**Table of volume per atom, maximum zone-centre phonon frequency without LO shift and minimum optical phonon frequency for crystals of space group P4/mmm**

These are calculated values, not measured ones: volume per atom, maximum zone-centre phonon frequency without LO shift and minimum optical phonon frequency for 19 crystals of space group P4/mmm, computed with PET-MAD-S 1.6 using UPET 0.3.1. Unlike the other columns, the mean atomic mass comes from the formula, not from the calculations.

```
crystal	mean atomic mass (u)	volume per atom (Å³)	max. phonon at Γ, no LO shift (cm⁻¹)	min. optical phonon at Γ (cm⁻¹)
CsRbPb2Br6	111.22	41.6	164	-26.81
CdHgTeS	118.16	24.7	164	-43.19
La2MgTlAg4	117.25	23.8	166	-31.53
ScP2S4Cl	33.82	23.1	327	-224.13
CsNaF2	48.47	22.1	273	-166.67
LuAlIn2	107.90	21.6	204	90.48
CuPbPF	80.18	19.1	363	-81.47
InAuPd2	131.16	16.7	174	84.28
TiTaNbAl5	57.08	16.4	318	119.58
Ti3Al2W	63.57	16.1	339	136.35
InPt6As	170.03	15.8	174	-123.83
Al5RuW2	75.46	14.8	378	47.77
Sr2LuVO6	49.71	13.1	786	-427.50
HfCrFe2	85.54	13.0	290	91.96
ZrHfCN	73.93	12.3	497	164.59
Al2PN	24.74	12.3	585	-315.33
Sc3GaN4	32.58	10.9	685	10.39
HfTi3C4	46.27	10.8	674	135.65
Ti2CN	30.44	9.9	574	250.43
```

Compare CsRbPb2Br6 and La2MgTlAg4: almost equal in maximum zone-centre phonon frequency without LO shift (164 cm⁻¹ vs. 166 cm⁻¹), yet the volume per atom differs clearly (41.6 Å³ vs. 23.8 Å³). There is a tendency for the volume per atom to be smaller where the maximum zone-centre phonon frequency without LO shift is higher.

ScP2S4Cl has a higher maximum zone-centre phonon frequency without LO shift than InPt6As (327 cm⁻¹ vs. 174 cm⁻¹), yet the volume per atom of ScP2S4Cl is larger: 23.1 Å³ vs. 15.8 Å³. Split the table into the 4 crystals that contain nitrogen and the others: the mean maximum zone-centre phonon frequency without LO shift is 585 cm⁻¹ for the first group and 320 cm⁻¹ for the second.

In the phonon table, a negative frequency stands for an imaginary one. Any imaginary mode means the structure is not stable in this form.